Results for crystals of four elements: formation energy and volume per atom

For 8 crystals of four elements, formation energy and volume per atom were calculated with PBE using the unnamed code. The results are given below. Mean atomic masses are derived from the formulas, not from the calculations.

| crystal | formation energy (eV/atom) | mean atomic mass (u) | volume per atom (Å³) |
|---|---|---|---|
| Mg2ZnCuS4 (P4mm) | −0.819 | 38.2 | 16.825 |
| ScZn2SbO6 (Fm-3m) | −1.332 | 39.3 | 12.651 |
| Sc2Pd3Ru3C2 (P-4m2) | −0.272 | 73.6 | 14.045 |
| ScInSi2O7 (C2) | −2.685 | 29.8 | 12.108 |
| ZrSiGe2O8 (P2/m) | −2.146 | 32.7 | 10.270 |
| In2Au6PdBi (P3m1) | −0.071 | 172.7 | 21.986 |
| HfNbSiO6 (Imm2) | −2.386 | 43.9 | 9.931 |
| MgZn2HgTe4 (P-4m2) | −0.478 | 108.3 | 32.463 |

Mean atomic mass and formation energy tend to move together here. Crystals with a higher mean atomic mass mostly show a higher formation energy. HfNbSiO6 and Mg2ZnCuS4 do not follow this tendency. HfNbSiO6 has the higher mean atomic mass (43.9 u against 38.2 u), but its formation energy is lower (−2.386 eV/atom against −0.819 eV/atom). Of the crystals listed, 3 contain silicon. Their mean formation energy is −2.406 eV/atom, against −0.594 eV/atom for the others. In2Au6PdBi has the highest formation energy, at −0.071 eV/atom. ScInSi2O7 has the lowest, at −2.685 eV/atom.

PBE usually gives volumes slightly larger than measured, and so densities slightly too low.